Listed below are 6 crystals that contain gallium together with their transverse speed of sound, effective hole mass, longitudinal speed of sound and effective electron mass. These values were obtained from calculations with HISS performed in the unnamed code.

```
crystal,structure,transverse speed of sound (km/s),hole mass (mₑ),longitudinal speed of sound (km/s),electron mass (mₑ)
Ga2CuAgTe2S2,C2,2.16,0.31,4.125,0.18
LiGaSe2,I-42d,2.23,0.47,4.080,0.26
Ga2CuAgTe2SeS,P1,2.10,0.29,3.989,0.15
LiGa2AgSe4,I-4,2.07,0.50,3.957,0.19
Mg2GaAgTe4,I-42m,1.83,0.44,3.647,0.17
GaInAg2TeSe3,P1,1.77,0.31,3.630,0.12
```

Among these crystals, Ga2CuAgTe2SeS had the smallest effective hole mass (0.29 mₑ) and LiGa2AgSe4 the largest (0.50 mₑ). On the whole, the effective electron mass increased with the effective hole mass, so that crystals with a larger effective hole mass mostly had a larger effective electron mass. A comparison of LiGa2AgSe4 and LiGaSe2 gave a contrary result: LiGa2AgSe4 had a larger effective hole mass (0.50 mₑ, against 0.47 mₑ for LiGaSe2), but its effective electron mass was smaller (0.19 mₑ, against 0.26 mₑ).